Tabulated are calculated minimum direct gap and transverse speed of sound (PBE, GPAW) for 8 crystals of four elements.

```
crystal,structure,minimum direct gap (eV),transverse speed of sound (km/s)
K2NaYF6,Fm-3m,6.321,2.46
MgZnSi2O6,R3,4.451,4.64
BaSrZr2O6,Fm-3m,3.220,4.05
ZrHfPb2O6,R3m,3.075,2.56
SrTi2PbO6,Pmm2,2.853,2.57
BaCeO2F2,R3m,1.867,2.31
K4ZnAsP,R3m,0.889,1.93
K2Sn2SbP,P3m1,0.246,1.95
```

The minimum direct gap is largest for K2NaYF6, at 6.321 eV, and smallest for K2Sn2SbP, at 0.246 eV. Crystals with a higher transverse speed of sound mostly have a larger minimum direct gap as well. Compared with K2NaYF6, BaSrZr2O6 has a higher transverse speed of sound, 4.05 km/s against 2.46 km/s, but a smaller minimum direct gap, 3.220 eV against 6.321 eV.